Below, the density, minimum direct gap and formation energy of 8 crystals that contain yttrium are shown. These values were obtained from PBE calculations in ABINIT 10.8.3. The column of mean atomic mass comes from the formula, not from the calculations.

| crystal | structure | density (g/cm³) | minimum direct gap (eV) | formation energy (eV/atom) | mean atomic mass (u) |
|---|---|---|---|---|---|
| YN | NiAs type | 5.6 | 0.27 | -1.3662 | 51.5 |
| YN | P6_3/mmc | 4.9 | 0.99 | -1.6332 | 51.5 |
| YNbSi2O8 | I-4m2 | 4.5 | 2.71 | -2.8613 | 30.5 |
| YAlO3 | P6_3/mmc | 4.5 | 3.91 | -3.2085 | 32.8 |
| YScAl2O6 | R32 | 4.7 | 4.07 | -3.2007 | 28.4 |
| LuYO3 | P3m1 | 7.7 | 4.12 | -3.4601 | 62.4 |
| LaYO3 | P3m1 | 6.0 | 4.45 | -3.4202 | 55.2 |
| YGa3B4O12 | R32 | 4.5 | 4.79 | -2.3398 | 26.7 |

A tendency is seen between density and mean atomic mass. Where the density is higher, the mean atomic mass is mostly higher too. Against this tendency, the mean atomic mass of YScAl2O6 (28.4 u) is lower than that of YAlO3 (32.8 u), although YScAl2O6 has a higher density (4.7 g/cm³ against 4.5 g/cm³). Why is YAlO3 less dense than YScAl2O6 despite heavier atoms? The volume per atom is 12.016 Å³ for YAlO3 and 10.004 Å³ for YScAl2O6. Density equals the mean atomic mass divided by this volume, so the larger volume of YAlO3 explains the result.